### Films that contain nitrogen: ionisation energy, band gap and electron affinity

For 6 films that contain nitrogen, the table gives the ionisation energy, band gap and electron affinity. The calculations used SCAN+rVV10 as implemented in VASP. The crystal structures had been relaxed beforehand with HSE06.

| crystal | crystal structure | film | ionisation energy (eV) | band gap (eV) | electron affinity (eV) |
|---|---|---|---|---|---|
| TaZn2N3(100) | Cmc2_1 | 4.9 Å | 5.6 | 2.3 | 3.248 |
| MgCN2(11-20) | P6_3/mmc | 6.5 Å | 5.7 | 3.9 | 1.879 |
| ZrZnN2(11-20) | P3m1 | 9.8 Å | 4.6 | 2.5 | 2.024 |
| Mg3BN3(110) | P4/mmm | 4.4 Å | 4.4 | 1.3 | 3.038 |
| CdSiN2(010) | Pna2_1 | 10.0 Å | 5.8 | 1.7 | 4.032 |
| AlBN2(11-20) | R3m | 8.5 Å | 5.2 | 2.9 | 2.330 |

- The band gap is largest for MgCN2(11-20) and smallest for Mg3BN3(110).
- The band gap tends to be smaller in crystals whose electron affinity is larger.
- An exception is TaZn2N3(100). Its electron affinity is larger than that of Mg3BN3(110) (3.248 eV against 3.038 eV), but its band gap is larger: 2.3 eV against 1.3 eV.